This table collects calculated distance to the site's neighbours and change in volume per atom for 14 point defects in crystals that contain aluminium, obtained with PBE as implemented in VASP 6.6.1.

```
crystal	crystal structure	defect	mean distance to neighbours (Å)	change in volume (%)
Al2AsP	P-4m2	Te-doped, cell of 32 atoms	2.7143	1.883
Al3Ga3PN5	P3m1	Ge-doped, cell of 36 atoms	1.9405	0.898
AlRh	CsCl type	Zn-doped, cell of 32 atoms	2.6252	0.039
AlGa3Sb4	P3m1	As-doped, cell of 32 atoms	2.5609	-1.392
Sc2AlGaIn2N6	Pmm2	Sn-doped, cell of 24 atoms	2.3072	1.067
AlSb	wurtzite	5.56% Ge	2.7594	0.427
Al2Ir	P4/mmm	Ni-doped, cell of 24 atoms	2.5715	-1.062
Al4CoAg	R-3m	Pd-doped, cell of 24 atoms	2.5723	1.741
Al3PN2	P3m1	8.33% Cd	2.1866	0.772
AlCo	CsCl type	12.5% Zn	2.4846	0.196
AlGaInSb3	P3m1	Pb-doped, +1% biaxial strain in the (0001) plane, cell of 24 atoms	2.9562	0.867
ScAlO3	R32	8.33% F	2.0906	1.809
Al3Ag	P4/mmm	Cd-doped, −1% biaxial strain in the (001) plane, cell of 32 atoms	2.9117	0.850
Al2O3	R-3c	Cl-doped, cell of 40 atoms	2.2470	5.758
```

At 5.758 %, the change in volume per atom of Cl-doped Al2O3 is the largest in the table, while As-doped AlGa3Sb4 has the smallest, −1.392 %. No clear connection between change in volume per atom and distance to the site's neighbours appears in these data.